**On the band gap and ionisation energy of films with (001) faces**

This section records the band gap and ionisation energy calculated for 14 films with (001) faces. All values came from HSE06@PBE calculations carried out in GPAW. Prior to these calculations, PBEsol had been used to relax the crystal structures.

```
crystal,crystal structure,film,band gap (eV),ionisation energy (eV)
Al2Si2O7(001),C2/c,8.8 Å,6.58,8.300
K2MgH2F2(001),I4/mmm,19.9 Å,4.45,5.147
NaClO4(001),Cmcm,14.2 Å,7.57,8.968
Si(001),C2/m,"14.1 Å, H-capped",1.36,5.072
MgS(001),rock salt,15.5 Å,3.89,6.134
C(001),Ia-3,"6.7 Å, H-capped",3.38,4.193
SnO2(001),P4_2/mnm,6.4 Å,2.49,8.342
Ag2CO3(001),P2_1/m,14.8 Å,2.18,7.309
ZnWO4(001),P2/c,4.9 Å,5.84,9.111
LiBr(001),rock salt,10.8 Å,6.06,7.402
MgZr2O5(001),Cmcm,15.6 Å,5.33,6.611
BaO(001),rock salt,16.8 Å,3.35,4.259
Ca3AsN(001),Pnma,6.6 Å,1.13,2.627
NbAlO4(001),C2/m,18.5 Å,5.28,8.140
```

Crystals with a higher ionisation energy tended to have a larger band gap as well. Compared with MgZr2O5(001), SnO2(001) had a higher ionisation energy, 8.342 eV against 6.611 eV, and yet a smaller band gap, 2.49 eV against 5.33 eV, contrary to the tendency. For the 8 crystals in the table that contain oxygen, the ionisation energy averaged 7.630 eV. The remaining crystals averaged 5.096 eV.